# Films with (11-20) faces: calculated density of states near the Fermi level, work function and surface energy

What follows is a table of 12 films with (11-20) faces together with their density of states near the Fermi level, work function and surface energy, each value calculated with PBE in VASP.

| crystal | crystal structure | film | DOS within 0.2 eV of the Fermi level (states/eV per atom) | work function (eV) | surface energy (J/m²) |
|---|---|---|---|---|---|
| TiCu(11-20) | WC type | 8.1 Å | 1.2 | 3.184 | 1.506 |
| Ti2PBr(11-20) | P-6m2 | 10.0 Å | 0.9 | 3.859 | 0.892 |
| Ti2O(11-20) | CdI2 type | 7.4 Å | 0.9 | 3.173 | 2.127 |
| ZrTiCS(11-20) | R3m | 6.7 Å | 0.6 | 3.446 | 1.946 |
| HfTiN2(11-20) | P-6m2 | 9.2 Å | 0.6 | 3.838 | 2.538 |
| TiWCN(11-20) | P3m1 | 7.3 Å | 0.6 | 4.259 | 2.967 |
| Si2Ge3Pb(11-20) | P3m1 | 4.1 Å | 0.5 | 4.479 | 0.649 |
| Ti2GaAs3(11-20) | P-6m2 | 5.4 Å | 0.5 | 4.627 | 0.846 |
| HfNb2VC4(11-20) | R3m | 6.3 Å | 0.5 | 3.832 | 3.029 |
| CdHg(11-20) | R-3m | 7.1 Å | 0.3 | 4.090 | 0.298 |
| MnB2(11-20) | P6/mmm | 7.5 Å | 0.3 | 5.479 | 2.292 |
| Si2GeC(11-20) | R3m | 6.9 Å | 0.3 | 4.469 | 0.547 |

For most pairs of crystals in the table, the one whose density of states near the Fermi level is higher has the smaller work function. The comparison between TiWCN(11-20) and HfNb2VC4(11-20) departs from this pattern, since TiWCN(11-20) has the higher density of states near the Fermi level, 0.6 states/eV per atom against 0.5 states/eV per atom, while its work function is larger, 4.259 eV against 3.832 eV. Likewise, Si2Ge3Pb(11-20) has a higher density of states near the Fermi level than CdHg(11-20) (0.5 states/eV per atom against 0.3 states/eV per atom), and still the work function of Si2Ge3Pb(11-20) is larger, with 4.479 eV compared with 4.090 eV. The 7 crystals that contain titanium have a mean work function of 3.769 eV, while the remaining crystals average 4.470 eV.